Listed below are 9 crystals of space group R3m together with their minimum direct gap, density, maximum zone-centre phonon frequency without LO shift and volume per atom. These quantities were computed at the r2SCAN level, and GPAW was used for all calculations.

\begin{tabular}{lrrrr}
\hline
crystal & minimum direct gap (eV) & density (g/cm³) & max. phonon at Γ, no LO shift (cm⁻¹) & volume per atom (Å³) \\
\hline
SiGe3 & 0.7 & 4.61 & 402.6 & 22.2 \\
NaBiPI & 1.6 & 5.45 & 265.0 & 29.7 \\
Si6GeSn & 0.4 & 3.38 & 482.2 & 22.1 \\
Al2AsP & 2.6 & 3.05 & 421.0 & 21.7 \\
MgHgTe2 & 0.7 & 5.75 & 244.6 & 34.6 \\
Cu3TeS3Cl & 1.1 & 4.65 & 354.8 & 20.1 \\
Cd2SeS & 1.1 & 5.17 & 263.2 & 27.0 \\
MgHgS2 & 1.2 & 4.91 & 331.7 & 24.4 \\
Si2GeSn & 0.2 & 4.23 & 391.7 & 24.3 \\
\hline
\end{tabular}

In most cases, the density is lower where the maximum zone-centre phonon frequency without LO shift is higher. An exception is found for SiGe3 and Si2GeSn. The maximum zone-centre phonon frequency without LO shift of SiGe3 is higher (402.6 cm⁻¹ against 391.7 cm⁻¹), yet its density is higher (4.61 g/cm³ against 4.23 g/cm³). The lowest maximum zone-centre phonon frequency without LO shift is obtained for MgHgTe2, with 244.6 cm⁻¹, and the highest for Si6GeSn, with 482.2 cm⁻¹. A mean maximum zone-centre phonon frequency without LO shift of 425.5 cm⁻¹ is obtained for the 3 crystals that contain germanium, and one of 313.4 cm⁻¹ for the remaining crystals.